## Films that contain sulfur, electron affinity and ionisation energy

Calculated electron affinity and ionisation energy for 10 films that contain sulfur (HSE06@PBE, GPAW). The crystal structures used here come from relaxations done with r2SCAN.

```
crystal        crystal structure    film  electron affinity (eV)  ionisation energy (eV)
BaSnS2(010)               P2_1/c  12.5 Å                     1.7                   4.305
Na4SeS(101)               P4/mmm   3.8 Å                     1.6                   4.617
BaS(11-20)             NiAs type   8.7 Å                     1.6                   4.798
KAuS(100)                   Cmcm  12.5 Å                     2.2                   5.126
PbSnS2(010)                 Amm2   4.1 Å                     3.4                   5.471
InAgS2(100)               Pna2_1  10.5 Å                     4.6                   6.495
SnS2(001)                  Fd-3m   5.2 Å                     4.4                   6.627
PbSO3(010)                P2_1/m   8.0 Å                     3.1                   6.778
CdBiS2Br(010)               C2/m   4.0 Å                     3.7                   6.973
MgS(10-10)                P6_3mc   6.9 Å                     3.5                   7.362
```

Most crystals with a higher ionisation energy have a larger electron affinity too, but the trend is not strict. Against the trend, MgS(10-10) has an electron affinity of 3.5 eV, smaller than the 4.6 eV of InAgS2(100), even though its ionisation energy of 7.362 eV is higher than the 6.495 eV of InAgS2(100).